Each of the 15 crystals that contain scandium in this table has its bulk modulus, minimum optical phonon frequency, shear modulus and volume per atom from a MACE-MPA-0 calculation run in MACE.

```json
[
  {"crystal": "YSc2AlN4 (R3m)", "bulk modulus (GPa)": 190, "min. optical phonon at Γ (cm⁻¹)": 118.2, "shear modulus (GPa)": 127, "volume per atom (Å³)": 11.5},
  {"crystal": "Lu2ScAlO6 (C2/m)", "bulk modulus (GPa)": 170, "min. optical phonon at Γ (cm⁻¹)": -78.2, "shear modulus (GPa)": 38, "volume per atom (Å³)": 11.3},
  {"crystal": "ScInN2 (P-3m1)", "bulk modulus (GPa)": 168, "min. optical phonon at Γ (cm⁻¹)": 71.0, "shear modulus (GPa)": 108, "volume per atom (Å³)": 12.3},
  {"crystal": "ScSbO4 (Cmmm)", "bulk modulus (GPa)": 161, "min. optical phonon at Γ (cm⁻¹)": 127.0, "shear modulus (GPa)": 84, "volume per atom (Å³)": 12.3},
  {"crystal": "Sc4C3N (Pm-3m)", "bulk modulus (GPa)": 154, "min. optical phonon at Γ (cm⁻¹)": 144.5, "shear modulus (GPa)": 77, "volume per atom (Å³)": 12.6},
  {"crystal": "Y2ScTaO7 (Cmmm)", "bulk modulus (GPa)": 152, "min. optical phonon at Γ (cm⁻¹)": -217.5, "shear modulus (GPa)": 77, "volume per atom (Å³)": 13.4},
  {"crystal": "Sc2SnPbO6 (R3)", "bulk modulus (GPa)": 138, "min. optical phonon at Γ (cm⁻¹)": 81.0, "shear modulus (GPa)": 55, "volume per atom (Å³)": 13.5},
  {"crystal": "ScMnCo (Amm2)", "bulk modulus (GPa)": 135, "min. optical phonon at Γ (cm⁻¹)": 87.9, "shear modulus (GPa)": 52, "volume per atom (Å³)": 13.9},
  {"crystal": "LaScSi2O7 (C2)", "bulk modulus (GPa)": 133, "min. optical phonon at Γ (cm⁻¹)": 79.1, "shear modulus (GPa)": 57, "volume per atom (Å³)": 13.1},
  {"crystal": "ScInO3 (R3)", "bulk modulus (GPa)": 129, "min. optical phonon at Γ (cm⁻¹)": 129.8, "shear modulus (GPa)": 65, "volume per atom (Å³)": 13.3},
  {"crystal": "ScFe5 (P6/mmm)", "bulk modulus (GPa)": 124, "min. optical phonon at Γ (cm⁻¹)": 118.5, "shear modulus (GPa)": 80, "volume per atom (Å³)": 13.6},
  {"crystal": "KScZr2O6 (Amm2)", "bulk modulus (GPa)": 121, "min. optical phonon at Γ (cm⁻¹)": 59.5, "shear modulus (GPa)": 31, "volume per atom (Å³)": 14.8},
  {"crystal": "La2YScO6 (P-3m1)", "bulk modulus (GPa)": 108, "min. optical phonon at Γ (cm⁻¹)": -209.6, "shear modulus (GPa)": 21, "volume per atom (Å³)": 16.8},
  {"crystal": "ScPtSn2 (P4/mmm)", "bulk modulus (GPa)": 90, "min. optical phonon at Γ (cm⁻¹)": -27.8, "shear modulus (GPa)": 21, "volume per atom (Å³)": 20.5},
  {"crystal": "Sr4ScNbS8 (C2/m)", "bulk modulus (GPa)": 55, "min. optical phonon at Γ (cm⁻¹)": -92.0, "shear modulus (GPa)": 24, "volume per atom (Å³)": 25.8}
]
```

Lu2ScAlO6 and ScInN2 have nearly the same bulk modulus, 170 GPa and 168 GPa, yet their shear moduli differ clearly: 38 GPa against 108 GPa. Sorting the table by bulk modulus reveals a broad trend: crystals with a higher bulk modulus mostly have a higher shear modulus too. The rule does not hold for every pair. Lu2ScAlO6 has a higher bulk modulus than ScFe5 (170 GPa against 124 GPa), yet a lower shear modulus (38 GPa against 80 GPa). Averaged over the 3 crystals that contain nitrogen, the shear modulus comes to 104 GPa. For the others it is 50 GPa. Where the table lists a frequency below zero, the frequency is in fact imaginary. The structure in this form is therefore not stable.